# Calculated maximum shift of a host atom and maximum gap near the Fermi level for a set of point defects in crystals that contain copper

The table lists 13 point defects in crystals that contain copper. For each, the maximum shift of a host atom and maximum gap near the Fermi level come from r2SCAN+D3(BJ)-ATM calculations run in the unnamed code.

| crystal | crystal structure | defect | max. shift of a host atom (Å) | max. gap near the Fermi level (eV) |
|---|---|---|---|---|
| GaInCu2O4 | Pmma | Li interstitial, cell of 33 atoms | 0.516 | 0.6 |
| CuGeF6 | P-1 | Cu vacancy, cell of 31 atoms | 0.279 | 4.0 |
| GaCuSiSe4 | I-4 | Li interstitial, cell of 36 atoms | 0.173 | 1.9 |
| CuIrGeS4 | Imma | Cu vacancy, cell of 27 atoms | 0.078 | 0.9 |
| Ba2CuO2F | R-3m | O vacancy, cell of 41 atoms | 0.171 | 1.4 |
| GaCuO2 | R-3m | Ga vacancy, cell of 27 atoms | 0.195 | 1.5 |
| CsCuC2 | P4_2/mmc | Cu vacancy, cell of 31 atoms | 0.136 | 1.9 |
| Ga3InCu4O8 | P2/m | In-on-Ga antisite (site 2 of 3), cell of 32 atoms | 0.146 | 1.1 |
| CuAgBr2 | P-4m2 | Ag-on-Cu antisite, cell of 32 atoms | 0.240 | 0.8 |
| ScGaCu2O4 | P-3m1 | Sc-on-Cu antisite, cell of 32 atoms | 0.125 | 1.2 |
| Cu4SnP10 | R3m | Cu vacancy (3-fold site), cell of 29 atoms | 0.108 | 0.7 |
| In2CuAgS4 | P-4m2 | Ag vacancy, cell of 31 atoms | 0.166 | 0.8 |
| CuBiS2 | Pnma | Bi vacancy, cell of 31 atoms | 0.216 | 0.5 |

Of the crystals in the table, the Li interstitial in GaInCu2O4 has the largest maximum shift of a host atom, 0.516 Å, and the Cu vacancy in CuIrGeS4 the smallest maximum shift of a host atom, 0.078 Å. Across these crystals, the maximum gap near the Fermi level says little about the maximum shift of a host atom. For the 3 crystals that contain indium, the maximum shift of a host atom averages 0.276 Å. The remaining crystals average 0.172 Å.